# The band gaps of crystals with the half-Heusler structure from calculation

I calculated the band gaps of 8 crystals with the half-Heusler structure with PBEsol, using FLEUR MaX-R8.1, and collect the results in the table below. Before these calculations, I had relaxed all structures with r2SCAN. The mean atomic mass is given for reference and comes from the chemical formula, not from any calculation.

| crystal | mean atomic mass (u) | band gap (eV) |
|---|---|---|
| LiAlGe | 35.5 | 0.00 |
| AlCoRu | 62.3 | 0.00 |
| ScAuGe | 104.9 | 0.30 |
| ScNiSb | 75.1 | 0.27 |
| TiAlAu | 90.6 | 0.71 |
| HfRhP | 104.1 | 0.84 |
| TiRhAs | 75.2 | 0.81 |
| YNiSb | 89.8 | 0.30 |

As a rule, though not without exception, a crystal with a larger band gap also has a higher mean atomic mass here. The trend breaks down for TiRhAs relative to ScAuGe. Its band gap is larger, at 0.81 eV against 0.30 eV, but its mean atomic mass is lower, at 75.2 u against 104.9 u.

The band gaps reported here were obtained with PBEsol, which usually underestimates band gaps compared with experiment.